Band gaps for a set of crystals that contain oxygen

For 8 crystals that contain oxygen, the band gaps below were calculated with optB88-vdW in CP2K. Before these calculations, the crystal structures were relaxed with PBEsol. The mean atomic mass is not a calculated result. It follows from the formula.

```
crystal             mean atomic mass (u)  band gap (eV)
LaYO3 (P3m1)                          55           4.07
LiNbO3 (R3c)                          30           3.54
HfTiO4 (P2_1)                         48           2.55
Li2SnO3 (Cmc2_1)                      30           2.40
La2SeO2 (P-3m1)                       78           2.30
TiSO5 (Pnma)                          23           2.16
TiGeO4 (P2_1/c)                       31           1.49
CsNb2TlO7 (P4/mmm)                    58           0.00
```

LaYO3 has the largest band gap in the table, 4.07 eV. CsNb2TlO7 has the smallest band gap, 0.00 eV. The mean atomic mass gives no clear guide to the band gap here.